The table below lists 7 films that contain cobalt. For each crystal it gives the density of states near the Fermi level and maximum atomic spin moment. All values were calculated with LDA in GPAW 26.7.0. The structures used here were not relaxed with the same method. They were relaxed beforehand with PBEsol.

```
crystal        crystal structure                     film  DOS within 0.2 eV of the Fermi level (states/eV per atom)  max. spin moment of an atom (μB)
FeCo(001)                      –   8 Å, Fe at the surface                                                        1.5                              2.49
Co2PdPt(001)                   –   9 Å, Pt at the surface                                                        1.3                              1.87
SrCo2As2(101)             I4/mmm                    3.7 Å                                                        1.1                              0.65
Fe2CoPd(110)              P4/mmm                    5.7 Å                                                        0.8                              2.86
CoCu(10-10)                P-3m1                    8.6 Å                                                        0.7                              1.65
CoRuSi2(100)                P2_1                    9.1 Å                                                        0.5                              0.00
MnCoMoB4(001)                  –  12 Å, Mn at the surface                                                        0.5                              0.61
```

Now compare the density of states near the Fermi level with the maximum atomic spin moment. Crystals with a higher density of states near the Fermi level mostly have a larger maximum atomic spin moment as well. This is a tendency, not a strict rule. Be careful with this trend. For Co2PdPt(001), the density of states near the Fermi level is 1.3 states/eV per atom and the maximum atomic spin moment is 1.87 μB. For Fe2CoPd(110), the density of states near the Fermi level is 0.8 states/eV per atom and the maximum atomic spin moment is 2.86 μB. Here the higher density of states near the Fermi level comes with a maximum atomic spin moment that is smaller.